Volume per atom and density across a set of crystals of space group Immm

In the unnamed code, with r2SCAN, the volume per atom and density were calculated for 15 crystals of space group Immm, and the table reports the results. The mean atomic mass is not a calculated result but follows from the formula.

| crystal | volume per atom (Å³) | density (g/cm³) | mean atomic mass (u) |
|---|---|---|---|
| CuPb2O3 | 15.09 | 9.6 | 87.66 |
| HfTi2C3 | 10.97 | 7.8 | 51.71 |
| Ba2PdO3 | 17.51 | 6.8 | 71.51 |
| HfSn3O8 | 12.24 | 7.5 | 55.22 |
| Co2MoB4 | 8.10 | 7.5 | 36.72 |
| Ti3SnO8 | 10.84 | 5.0 | 32.53 |
| WB4 | 8.54 | 8.8 | 45.42 |
| Mg2NbO3 | 9.98 | 5.3 | 31.59 |
| SnPb2S3 | 25.98 | 6.7 | 104.88 |
| Cu4Pt | 12.34 | 12.1 | 89.85 |
| TaAl2N3O | 12.02 | 5.8 | 41.85 |
| Co2RuSi6 | 13.27 | 5.4 | 43.05 |
| Li9BiSb2 | 17.94 | 4.0 | 42.91 |
| HfV3O8 | 10.44 | 6.1 | 38.28 |
| Sc3RuC4 | 11.51 | 5.1 | 35.50 |

The mean atomic mass and the volume per atom tend to rise together: crystals with a higher mean atomic mass mostly show a larger volume per atom. An exception is WB4 against Sc3RuC4: WB4 has the higher mean atomic mass of the two (45.42 u against 35.50 u), yet its volume per atom of 8.54 Å³ is smaller than that of Sc3RuC4 (11.51 Å³). Of all entries, SnPb2S3 shows the largest volume per atom and Co2MoB4 the smallest, with 25.98 Å³ and 8.10 Å³ respectively.